A table of Young's modulus and maximum zone-centre phonon frequency without LO shift for crystals of space group Imm2 that contain tellurium

Below you will find 11 crystals of space group Imm2 that contain tellurium. Their Young's modulus and maximum zone-centre phonon frequency without LO shift were calculated with PET-MAD-S 1.6+D3(BJ), and UPET 0.3.1 was the program used.

| crystal | Young's modulus (GPa) | max. phonon at Γ, no LO shift (cm⁻¹) |
|---|---|---|
| Be2HgTe2Se | 74.8 | 495.25 |
| Mo2TeSe3 | 77.9 | 348.39 |
| Zn5TeSeS3 | 82.0 | 318.68 |
| W2TeSe3 | 68.7 | 307.58 |
| Mg2HgTe2Se | 35.1 | 296.18 |
| Mg5Hg2Te6Se | 36.5 | 294.36 |
| Mg4HgTe5 | 32.8 | 282.64 |
| Zn5Hg2Te6Se | 54.0 | 210.04 |
| Zn4HgTe5 | 55.7 | 191.42 |
| Cd4HgTe4Se | 31.9 | 180.73 |
| CdHg4TeSe4 | 34.6 | 175.92 |

One trend stands out: when the maximum zone-centre phonon frequency without LO shift is higher, the Young's modulus is in most cases higher too. Exceptions do occur, such as Mg2HgTe2Se compared with Zn4HgTe5. With 296.18 cm⁻¹ against 191.42 cm⁻¹, Mg2HgTe2Se has the higher maximum zone-centre phonon frequency without LO shift, but its Young's modulus (35.1 GPa) is lower than that of Zn4HgTe5 (55.7 GPa). A second exception appears when we compare Be2HgTe2Se with Zn5TeSeS3. Of the two, Be2HgTe2Se has the higher maximum zone-centre phonon frequency without LO shift (495.25 cm⁻¹ against 318.68 cm⁻¹), yet its Young's modulus is lower than that of Zn5TeSeS3 (74.8 GPa against 82.0 GPa). The 8 crystals that contain mercury have a mean Young's modulus of 44.4 GPa. For the others, the mean is 76.2 GPa.